## Defect formation energy and density of states near the Fermi level of point defects in crystals that contain magnesium: calculated values

Below are the defect formation energy and density of states near the Fermi level of 10 point defects in crystals that contain magnesium, all calculated with PBE using VASP.

| crystal | crystal structure | defect | defect formation energy (eV) | DOS within 0.4 eV of the Fermi level (states/eV per atom) |
|---|---|---|---|---|
| MgPtO2 | R-3m | Pt-on-Mg antisite, cell of 28 atoms | 3.18 | 0.63 |
| La2Mg17 | P6_3/mmc | La vacancy (18-fold site), cell of 37 atoms | 2.45 | 0.47 |
| MgPtSb | half-Heusler | Mg vacancy, cell of 23 atoms | 2.16 | 0.46 |
| YMgBiSb | P4/nmm | Sb vacancy, cell of 31 atoms | 2.16 | 0.51 |
| Sr3Mg2Zr3 | P-4m2 | Mg vacancy (8-fold site), cell of 31 atoms | 1.20 | 1.45 |
| CaLiMg2 | P4/mmm | B interstitial, cell of 33 atoms | 1.16 | 0.61 |
| MgAl2 | Cmcm | Mg vacancy, cell of 35 atoms | 0.70 | 0.44 |
| MgHg2 | I4/mmm | Hg vacancy, cell of 26 atoms | 0.26 | 0.35 |
| MgRh | CsCl type | B interstitial, cell of 33 atoms | 0.05 | 0.54 |
| MgZrCu2C2 | P4/mmm | C vacancy, cell of 23 atoms | −0.32 | 0.51 |

I see no clear connection between the density of states near the Fermi level and the defect formation energy of these crystals. In this set, the Mg vacancy in Sr3Mg2Zr3 has the highest density of states near the Fermi level and the Hg vacancy in MgHg2 the lowest density of states near the Fermi level, with values of 1.45 states/eV per atom and 0.35 states/eV per atom.